For 13 crystals of space group P-4m2, the elastic constant C33 and maximum zone-centre phonon frequency without LO shift were calculated with r2SCAN, using VASP 6.6.1. The results are given in the table below.

```
crystal,C33 (GPa),"max. phonon at Γ, no LO shift (cm⁻¹)"
HgCdSe2,60.7,177.74
MgHgS2,67.0,349.00
In4Sb3P,70.0,274.88
In3AuP2Te2,78.0,301.75
Al2SbAs,99.6,365.95
GaAlAs2,115.7,374.77
GaBSb2,133.5,527.28
Si7Sn,150.2,493.96
Ga2PN,165.3,505.35
GaBAs2,193.4,614.79
Si7C,199.7,589.70
GaBP2,239.8,682.85
Si3C,262.4,632.53
```

The highest maximum zone-centre phonon frequency without LO shift in the table belongs to GaBP2, at 682.85 cm⁻¹, and the lowest to HgCdSe2, at 177.74 cm⁻¹. On the whole, a higher elastic constant C33 goes together with a higher maximum zone-centre phonon frequency without LO shift in this table. The tendency does not hold for every pair. For In4Sb3P, the elastic constant C33 is higher than for MgHgS2 (70.0 GPa and 67.0 GPa), but the maximum zone-centre phonon frequency without LO shift is lower (274.88 cm⁻¹ and 349.00 cm⁻¹). Separating the 3 crystals that contain boron from the rest gives a mean maximum zone-centre phonon frequency without LO shift of 608.31 cm⁻¹ for the former and 406.56 cm⁻¹ for the latter. The series GaBP2 682.85 cm⁻¹, GaBAs2 614.79 cm⁻¹, GaBSb2 527.28 cm⁻¹ exchanges one element for the next heavier member of its group. At each step, the maximum zone-centre phonon frequency without LO shift becomes smaller.